For 16 crystals that contain selenium, the band gaps were calculated with HSE06 in VASP 6.6.1 and are given in the table. All crystal structures had previously been relaxed using PBE. The mean atomic mass is given by the composition and needs no calculation.

| crystal | band gap (eV) | mean atomic mass (u) |
|---|---|---|
| Cd6TeSe2S3 (P31m) | 1.43 | 88.02 |
| GeSeS (Imma) | 0.00 | 61.22 |
| Ge4PbTe3Se2 (I4mm) | 0.30 | 103.85 |
| PdSe2 (Pa-3) | 0.00 | 88.12 |
| NaCuH2Se2 (Pccm) | 2.45 | 41.08 |
| BaZrAl2Se6 (I-42m) | 0.22 | 75.63 |
| TaTl3Se4 (I-43m) | 2.96 | 138.75 |
| LaAlSe3 (R3c) | 3.08 | 80.56 |
| NaYSe2 (R-3m) | 2.79 | 67.46 |
| NaLiSe (half-Heusler) | 3.44 | 36.30 |
| WSe3 (P6/mmm) | 0.00 | 105.19 |
| Ni2SeS (P-4m2) | 0.00 | 57.10 |
| Cd2SeS (P-4m2) | 1.67 | 83.96 |
| Mg3HgSeS3 (P3m1) | 2.18 | 56.08 |
| Li2Sb2SeS3 (Pm) | 0.30 | 54.07 |
| HgCdSe2 (P-4m2) | 0.57 | 117.74 |

The mean band gap is 2.89 eV for the 3 crystals that contain sodium and 0.98 eV for the others. The table shows no clear relation between the band gap and the mean atomic mass.